Below are density, lattice parameter c, mean nearest-neighbour distance and formation energy of 12 crystals of space group Pnnm. All values come from LDA calculations in SIESTA 5.4.2.

| crystal | density (g/cm³) | c (Å) | mean nearest-neighbour distance (Å) | formation energy (eV/atom) |
|---|---|---|---|---|
| WSb2 | 10.5 | 3.007 | 2.74 | 0.43 |
| MoSb2 | 8.2 | 3.190 | 2.69 | 0.21 |
| CrSb2 | 7.7 | 3.145 | 2.64 | 0.18 |
| CrGeTe2 | 6.5 | 4.024 | 2.83 | 0.14 |
| OsSb2 | 11.3 | 3.208 | 2.62 | 0.09 |
| FeSb2 | 8.6 | 3.125 | 2.52 | -0.02 |
| NiAs2 | 7.3 | 3.505 | 2.32 | -0.25 |
| CoAs2 | 7.7 | 3.062 | 2.31 | -0.34 |
| InSe | 6.5 | 4.122 | 2.65 | -0.52 |
| LiAgS2 | 4.3 | 3.563 | 2.44 | -0.55 |
| LiAuS2 | 6.2 | 3.496 | 2.44 | -0.58 |
| InS | 5.5 | 3.943 | 2.52 | -0.69 |

Where the density is higher, the formation energy is mostly higher as well. OsSb2 departs from this. Its density is higher than that of MoSb2 (11.3 g/cm³ against 8.2 g/cm³), yet its formation energy is lower (0.09 eV/atom against 0.21 eV/atom). A further deviation concerns CoAs2 and CrGeTe2. Although CoAs2 has the higher density (7.7 g/cm³, compared with 6.5 g/cm³ for CrGeTe2), its formation energy is lower, at -0.34 eV/atom compared with 0.14 eV/atom for CrGeTe2. Replacing one element by the next in its group raises the formation energy each time: CrSb2 0.18 eV/atom, MoSb2 0.21 eV/atom, WSb2 0.43 eV/atom. The formation energy is highest for WSb2, at 0.43 eV/atom, and lowest for InS, at -0.69 eV/atom. Measured volumes are usually slightly larger than those from LDA, so the densities here are likely slightly too high.